### Computed lattice parameter c, elastic constant C33 and density of states near the Fermi level for crystals of the WC type

The table lists the lattice parameter c, elastic constant C33 and density of states near the Fermi level of 10 crystals of the WC type, calculated with PBEsol in VASP 6.6.1.

```
crystal	c (Å)	C33 (GPa)	DOS within 0.2 eV of the Fermi level (states/eV per atom)
MoN	2.827	782	0.5
MoSb	3.581	297	0.5
WSi	3.503	425	0.3
AlNi	3.779	335	0.4
HfSe	3.592	257	0.1
LiMg	5.032	56	0.5
NbC	2.858	720	0.8
TaAs	3.460	379	0.1
CoRh	4.135	439	1.2
AlCu	4.034	257	0.2
```

The highest elastic constant C33 in the table belongs to MoN (782 GPa), the lowest elastic constant C33 to LiMg (56 GPa). Elastic constant C33 and lattice parameter c are negatively correlated in this set: crystals whose elastic constant C33 is higher mostly have a smaller lattice parameter c. CoRh and MoSb run counter to this tendency. With 439 GPa, CoRh has a higher elastic constant C33 than MoSb with 297 GPa, but a larger lattice parameter c: 4.135 Å compared with 3.581 Å.